Given below are net spin moments per atom of 12 crystals that contain iron, as calculated with LDA using GPAW 26.7.0. The crystal structures had been relaxed with a different method, PBEsol, before these calculations. The mean atomic mass column is fixed by composition and is not a result of the calculations.

| crystal | structure | net moment per atom (μB) | mean atomic mass (u) |
|---|---|---|---|
| Ti2FeCo | P4/mmm | 0.000 | 52.63 |
| CsFeSb | P4/nmm | 0.000 | 103.50 |
| TiFe2BiO6 | R3 | 0.015 | 46.45 |
| Sr2FeWSe6 | Fm-3m | 0.364 | 88.88 |
| Fe2Te3 | P-31c | 0.371 | 98.90 |
| Sr2Fe4P3Br3 | Amm2 | 0.760 | 60.94 |
| Fe2Ge | P6_3/mmc | 1.067 | 61.44 |
| MnFe2Ni5Pd4 | Pmm2 | 1.156 | 73.81 |
| AlFeCo2 | Heusler | 1.210 | 50.17 |
| FeCo2Sn | Heusler | 1.282 | 73.11 |
| MnFe2CoNi2Pd2 | Pmmm | 1.450 | 69.47 |
| Fe3Co | Cmmm | 2.145 | 56.62 |

A mean net spin moment per atom of 1.217 μB is found for the 5 crystals that contain cobalt, against 0.533 μB for the rest. No consistent trend links the net spin moment per atom to the mean atomic mass across these crystals.